The density and volume per atom of 9 crystals of space group F222 were computed with PBE in the unnamed plane-wave code. The table collects the results. Unlike the other columns, the mean atomic mass comes from the formula, not from the calculations.

| crystal | density (g/cm³) | volume per atom (Å³) | mean atomic mass (u) |
|---|---|---|---|
| TiMoGe4 | 7.61 | 15.80 | 72.4 |
| Au2TeS3 | 7.50 | 22.79 | 103.0 |
| ZrTiSi4 | 4.49 | 15.50 | 41.9 |
| Nb2SiO2 | 3.90 | 20.91 | 49.2 |
| Ca2H5 | 1.52 | 13.32 | 12.2 |
| TiTaSi4 | 6.55 | 14.42 | 56.9 |
| Zr5Cl | 5.26 | 25.85 | 81.9 |
| Zn5BiO | 7.03 | 18.62 | 78.8 |
| MoH6 | 2.99 | 8.09 | 14.6 |

The density and the mean atomic mass tend to rise together. For TiMoGe4 and Zr5Cl the order is not as expected. TiMoGe4 has a higher density (7.61 g/cm³ against 5.26 g/cm³) and a lower mean atomic mass (72.4 u against 81.9 u).

Density is the mean atomic mass divided by the volume per atom. For Zr5Cl, the volume per atom of 25.85 Å³ is above the 15.80 Å³ of TiMoGe4. This more than offsets its heavier atoms, so Zr5Cl is the less dense crystal. At 7.61 g/cm³, the density of TiMoGe4 is the highest in the set. The density of Ca2H5 is the lowest, at 1.52 g/cm³.